## Crystals of space group Cm: effective electron mass and mean nearest-neighbour distance

Here we look at 9 crystals of space group Cm. The table shows their effective electron mass and mean nearest-neighbour distance. We calculated these values with r2SCAN, using VASP 6.6.1. The mean atomic mass is not a calculated result. It follows directly from the chemical formula.

| crystal | electron mass (mₑ) | mean atomic mass (u) | mean nearest-neighbour distance (Å) |
|---|---|---|---|
| Ge2PbTe2Se | 0.45 | 114.44 | 2.757 |
| Sc2Sn2Se5 | 0.86 | 80.24 | 2.716 |
| ZnCd2HgS4 | 0.13 | 77.38 | 2.431 |
| CdGe2SnN4 | 0.45 | 54.05 | 1.932 |
| YSc2In3N6 | 0.17 | 50.61 | 2.295 |
| TaNbO5 | 0.79 | 50.55 | 1.861 |
| Sc2TaNbO8 | 1.07 | 40.98 | 1.947 |
| Sc4AsN3 | 0.88 | 37.10 | 2.168 |
| ZrTi2GeO8 | 1.20 | 32.30 | 1.916 |

The mean atomic mass and the effective electron mass tend to move in opposite directions. Where the mean atomic mass is higher, the effective electron mass is usually smaller. A few crystals may not follow this. Not every crystal follows this trend. Compare Sc2Sn2Se5 with YSc2In3N6. Sc2Sn2Se5 has the higher mean atomic mass of the two, 80.24 u against 50.61 u. Yet its effective electron mass is larger, 0.86 mₑ against 0.17 mₑ. Ge2PbTe2Se and ZnCd2HgS4 give a further exception. Look first at the mean atomic mass. Ge2PbTe2Se has 114.44 u, and ZnCd2HgS4 has 77.38 u. Now look at the effective electron mass. Ge2PbTe2Se has 0.45 mₑ, and ZnCd2HgS4 has 0.13 mₑ. So the effective electron mass of Ge2PbTe2Se is larger, even though its mean atomic mass is higher.